### Calculated change in volume per atom and distance to the site's neighbours, scandium-doped crystals that contain carbon

Below are 13 scandium-doped crystals that contain carbon with their change in volume per atom and distance to the site's neighbours. All values are calculated: PET-OMat-S, run in UPET 0.3.1.

| crystal | crystal structure | defect | change in volume (%) | mean distance to neighbours (Å) |
|---|---|---|---|---|
| VC | rock salt | Sc-doped, cell of 32 atoms | 1.9 | 2.158 |
| TiSi3C4 | P-4m2 | Sc-doped, cell of 32 atoms | 1.3 | 2.163 |
| Ti2TaSi3C6 | P3m1 | Sc-doped, cell of 36 atoms | 1.2 | 2.167 |
| TiSiC2 | P3m1 | Sc-doped, cell of 36 atoms | 1.3 | 2.170 |
| NbSiC2 | P6_3mc | Sc-doped, cell of 32 atoms | 0.7 | 2.186 |
| Ti2GeC | P6_3/mmc | Sc-doped, cell of 32 atoms | 1.4 | 2.240 |
| NbC | rock salt | Sc-doped, cell of 32 atoms | 0.4 | 2.276 |
| TaNbC2 | R-3m | Sc-doped, cell of 32 atoms | 0.4 | 2.281 |
| HfNbAlC | P-3m1 | Sc-doped, cell of 32 atoms | 0.2 | 2.281 |
| HfTaNbC3 | P-3m1 | Sc-doped, cell of 36 atoms | 0.0 | 2.313 |
| HfC | rock salt | Sc-doped, cell of 32 atoms | 0.0 | 2.345 |
| Zr2Hf3C5 | R-3m | Sc-doped, cell of 30 atoms | 0.1 | 2.356 |
| Zr2Al4C5 | R-3m | Sc-doped, cell of 33 atoms | -0.2 | 2.388 |

The distance to the site's neighbours ranges from 2.158 Å for Sc-doped VC to 2.388 Å for Sc-doped Zr2Al4C5. A larger change in volume per atom tends to go with a smaller distance to the site's neighbours, though not in every case. Compare Sc-doped Ti2GeC and Sc-doped Ti2TaSi3C6. The change in volume per atom of Sc-doped Ti2GeC is larger (1.4 % against 1.2 %), but its distance to the site's neighbours, 2.240 Å, is larger than that of Sc-doped Ti2TaSi3C6, 2.167 Å. Crystals that contain silicon (4 of them) show a mean distance to the site's neighbours of 2.171 Å. The others show 2.293 Å.